# Films that contain tin: density of states near the Fermi level and surface energy

The density of states near the Fermi level and surface energy below were calculated for 10 films that contain tin with r2SCAN, using VASP 6.6.1.

| crystal | crystal structure | film | DOS within 0.2 eV of the Fermi level (states/eV per atom) | surface energy (J/m²) |
|---|---|---|---|---|
| Nb4Sn3(101) | I4/mmm | 7.0 Å | 0.62 | 1.7 |
| PtSn4(001) | Ccce | 6.4 Å | 0.46 | 0.6 |
| TaSn2(101) | I4/mcm | 10.8 Å | 0.52 | 1.1 |
| CuAuPdSn2(11-20) | P3m1 | 8.9 Å | 0.44 | 0.7 |
| NiIrSn4(101) | P4/mmm | 10.9 Å | 0.29 | 0.7 |
| La2Ni2Sn(100) | P4/mbm | 3.7 Å | 0.92 | 1.1 |
| CuAuSn2(11-20) | P312 | 11.0 Å | 0.40 | 0.7 |
| CuSn(10-10) | NiAs type | 3.6 Å | 0.48 | 0.7 |
| Cu2PdSn(010) | P2_1/m | 8.8 Å | 0.34 | 1.0 |
| ZrHfSn(10-10) | P-62m | 13.3 Å | 0.78 | 1.9 |

A higher density of states near the Fermi level tends to go with a higher surface energy. Compare PtSn4(001) with Cu2PdSn(010). With 0.46 states/eV per atom, PtSn4(001) has the higher density of states near the Fermi level (against 0.34 states/eV per atom), yet its surface energy of 0.6 J/m² is lower than the 1.0 J/m² of Cu2PdSn(010).